# Results for films with (001) faces: ionisation energy and electron affinity

Here we summarize PBEsol calculations in CP2K of the ionisation energy and electron affinity for 7 films with (001) faces. We took the structures as relaxed with r2SCAN and did not relax them again.

\begin{tabular}{lrrrr}
\hline
crystal & crystal structure & film & ionisation energy (eV) & electron affinity (eV) \\
\hline
Sr2PdO3(001) & Immm & 12.7 Å & 2.752 & 2.567 \\
BaCuO2(001) & Cmcm & 4.0 Å & 3.849 & 3.304 \\
HfTe2(001) & Fd-3m & 11.3 Å & 5.108 & 5.078 \\
SrZrO3(001) & Pnma & 8.6 Å & 5.761 & 2.212 \\
HfO2(001) & P4\_2/mnm & 9.6 Å & 5.972 & 1.996 \\
ScNbO4(001) & P2/c & 5.1 Å & 6.934 & 4.159 \\
CaMoO4(001) & I4\_1/a & 5.7 Å & 7.507 & 3.914 \\
\hline
\end{tabular}

In this table, HfTe2(001) has the largest electron affinity, at 5.078 eV, and HfO2(001) the smallest, at 1.996 eV. Knowing the electron affinity of a crystal here tells you little about its ionisation energy.